In Quantum ESPRESSO 7.5, with PBE, the density, band gap, effective electron mass and mean nearest-neighbour distance were calculated for 10 crystals that contain oxygen, and the table reports the results.

```
crystal            density (g/cm³)  band gap (eV)  electron mass (mₑ)  mean nearest-neighbour distance (Å)
Si3CO8 (P3)                   2.29            5.6                0.57                                1.521
Al2O3 (Ia-3)                  3.73            5.2                0.37                                1.879
ZrSiO4 (C2)                   2.14            4.8                0.68                                1.712
YNbO4 (Imm2)                  3.06            3.9                1.18                                1.951
Si3SnO8 (P-4)                 2.74            3.8                0.82                                1.659
AlGaO3 (R3c)                  5.11            3.6                0.32                                1.902
Zn2Al3GaO8 (Cm)               4.68            2.2                0.30                                1.923
ScInO3 (P3m1)                 5.69            2.1                0.34                                2.130
LaTaO4 (P-4m2)                8.34            2.1                0.88                                2.161
YBi2ClO4 (P4/mmm)             7.31            1.4                0.27                                2.413
```

In general, a higher density goes with a larger mean nearest-neighbour distance in this table. With a density of 5.11 g/cm³, AlGaO3 exceeds YNbO4 (3.06 g/cm³) in this respect, yet the mean nearest-neighbour distance of AlGaO3, 1.902 Å, is smaller than that of YNbO4, 1.951 Å.

With PBE, calculated band gaps usually come out smaller than measured values.